### Crystals of space group Pmm2: minimum optical phonon frequency, shear modulus, maximum zone-centre phonon frequency without LO shift and formation energy

The minimum optical phonon frequency, shear modulus, maximum zone-centre phonon frequency without LO shift and formation energy in this table came from PET-OMat-S calculations run in UPET, one for each of the 11 crystals of space group Pmm2.

\begin{tabular}{lrrrr}
\hline
crystal & min. optical phonon at Γ (cm⁻¹) & shear modulus (GPa) & max. phonon at Γ, no LO shift (cm⁻¹) & formation energy (eV/atom) \\
\hline
TiGa2InSb4 & 26 & 10 & 236 & -0.0175 \\
Al4SbAs3 & 68 & 37 & 365 & -0.3792 \\
GaBSbAs & 87 & 39 & 534 & 0.1782 \\
Zr4SiGe3 & 86 & 48 & 324 & -0.5658 \\
HfNbW2Si4 & 44 & 60 & 409 & -0.2113 \\
ZrTaAl4Co6 & 111 & 69 & 355 & -0.4631 \\
Ti2TaNbSi8 & 65 & 81 & 441 & -0.4586 \\
NiIrSi2 & 117 & 85 & 379 & -0.5020 \\
NbCo2Ru & 101 & 108 & 238 & -0.1282 \\
CuRu3 & 107 & 112 & 253 & 0.2300 \\
Zr3HfC2N2 & 121 & 156 & 582 & -1.4299 \\
\hline
\end{tabular}

We saw shear modulus follow minimum optical phonon frequency in the main, so that a higher minimum optical phonon frequency usually went with a higher shear modulus. One exception was GaBSbAs against Ti2TaNbSi8. GaBSbAs had the higher minimum optical phonon frequency (87 cm⁻¹ against 65 cm⁻¹), yet its shear modulus was lower, 39 GPa against 81 GPa.